What follows are calculated Young's modulus, density and transverse speed of sound for 7 crystals that contain indium. I did the calculations in SIESTA at the WC level.

| crystal | Young's modulus (GPa) | density (g/cm³) | transverse speed of sound (km/s) |
|---|---|---|---|
| AlIn3P4 (P-43m) | 89 | 4.20 | 2.9 |
| InN (zinc blende) | 127 | 6.73 | 2.7 |
| CuInS2 (P-4m2) | 70 | 4.77 | 2.3 |
| In3SbP2 (I-4m2) | 68 | 5.09 | 2.3 |
| BaIn3 (Cu3Au type) | 52 | 6.63 | 1.8 |
| In2BiAs (P-4m2) | 48 | 6.38 | 1.7 |
| Cs2InAgBr6 (Fm-3m) | 31 | 4.89 | 1.5 |

I get the highest density for InN (6.73 g/cm³) and the lowest density for AlIn3P4 (4.20 g/cm³). There is no pattern I can make out linking transverse speed of sound to density for these crystals.